## Crystals of space group P-4m2: band gaps

For 8 crystals of space group P-4m2, I ran PW91 calculations in FLEUR and collected the band gaps in the table below. The crystal structures were relaxed with PBEsol beforehand, and these calculations use those geometries. The calculations do not produce the mean atomic mass. It is taken from the formula. PW91 band gaps are usually smaller than measured values.

```
crystal    band gap (eV)  mean atomic mass (u)
LiAuPbN2            0.00                 87.82
Ca2Ge3Pb3           0.00                114.96
LiCuPbN2            0.00                 61.14
LiAgPbN2            0.00                 70.00
ZrHfSe4             0.26                 97.60
Si7Ge               0.55                 33.65
B2SbAs              0.83                 54.58
NbAlO4              2.29                 30.65
```

The band gap and the mean atomic mass tend to move in opposite directions in this table. The trend breaks for ZrHfSe4 and LiCuPbN2. Although ZrHfSe4 has the larger band gap of the two (0.26 eV and 0.00 eV), its mean atomic mass is higher, at 97.60 u against 61.14 u. Averaged over the 4 entries that contain lead, the band gap is 0.00 eV. The remaining crystals average 0.98 eV.